Films that contain cadmium: calculated mean nearest-neighbour distance, density of states near the Fermi level, band gap and work function

Here I report calculated mean nearest-neighbour distance, density of states near the Fermi level, band gap and work function for 9 films that contain cadmium. All values come from PBEsol calculations carried out in the unnamed plane-wave code.

```
crystal	crystal structure	film	mean nearest-neighbour distance (Å)	DOS within 0.2 eV of the Fermi level (states/eV per atom)	band gap (eV)	work function (eV)
CdSe(110)	–	8 Å, Se at the surface	2.653	0.1	0.000	5.019
Cd4TeS3(11-20)	R-3m	5.8 Å	2.687	0.4	0.000	4.949
Cd2SeS(100)	P4/nmm	6.0 Å	2.646	0.3	0.000	4.933
ZnCdO2(110)	P4/mmm	9.0 Å	2.161	0.1	0.000	4.695
NbCd3(111)	–	12 Å, Cd at the surface	2.937	1.1	0.000	4.163
ThCd2(11-20)	P6/mmm	7.5 Å	3.052	1.1	0.000	4.027
Th3Cd4Hg2(11-20)	–	7 Å, Cd at the surface	3.007	1.1	0.000	3.982
LiHf2Cd(110)	–	9 Å, Li at the surface	2.898	1.1	0.000	3.489
La2CdPd2(101)	P4/mbm	7.0 Å	2.822	0.9	0.000	3.025
```

In general, the density of states near the Fermi level is higher where the mean nearest-neighbour distance is larger, although the trend is not strict. Compare CdSe(110) and Cd2SeS(100). The mean nearest-neighbour distance of CdSe(110) is larger (2.653 Å against 2.646 Å), but its density of states near the Fermi level is lower (0.1 states/eV per atom against 0.3 states/eV per atom), contrary to the tendency. ThCd2(11-20) shows the largest mean nearest-neighbour distance in the table, 3.052 Å, while ZnCdO2(110) shows the smallest, 2.161 Å.